r2SCAN calculations performed in VASP provide the volume per atom, density and minimum direct gap of the 12 crystals of space group I-4 that contain germanium collected here.

| crystal | volume per atom (Å³) | density (g/cm³) | minimum direct gap (eV) |
|---|---|---|---|
| Si9Ge | 20.3 | 2.656 | 1.5 |
| GeSnSe4 | 30.3 | 4.631 | 1.8 |
| Ti2SiGeO8 | 9.2 | 4.887 | 3.0 |
| Be2GeSnAs4 | 21.1 | 5.019 | 1.2 |
| CaCu2GeTe4 | 30.8 | 5.060 | 0.2 |
| InCuGeSe4 | 25.7 | 5.224 | 1.0 |
| Cd2SiGeAs4 | 24.6 | 5.265 | 0.6 |
| Zr2SiGeO8 | 10.2 | 5.566 | 4.8 |
| CdCu2GeSe4 | 23.2 | 5.616 | 0.2 |
| ZrGe5Pb4 | 31.4 | 6.778 | 0.4 |
| HfGe5Pb4 | 31.2 | 7.298 | 0.3 |
| Hf2SiGeO8 | 10.0 | 8.122 | 5.3 |

Minimum direct gap and volume per atom are negatively correlated in this set: crystals whose minimum direct gap is larger mostly have a smaller volume per atom. GeSnSe4 and CdCu2GeSe4 run counter to this tendency. With 1.8 eV, GeSnSe4 has a larger minimum direct gap than CdCu2GeSe4 with 0.2 eV, but a larger volume per atom: 30.3 Å³ compared with 23.2 Å³.

Among the entries, 3 crystals contain oxygen. Their mean minimum direct gap is 4.4 eV, against 0.8 eV for the rest of the table. Descending the group gives Ti2SiGeO8 3.0 eV, Zr2SiGeO8 4.8 eV, Hf2SiGeO8 5.3 eV, that is, a minimum direct gap that grows with every step. Whether each of these crystals can actually be made is not established by such calculations. Some are known only on paper.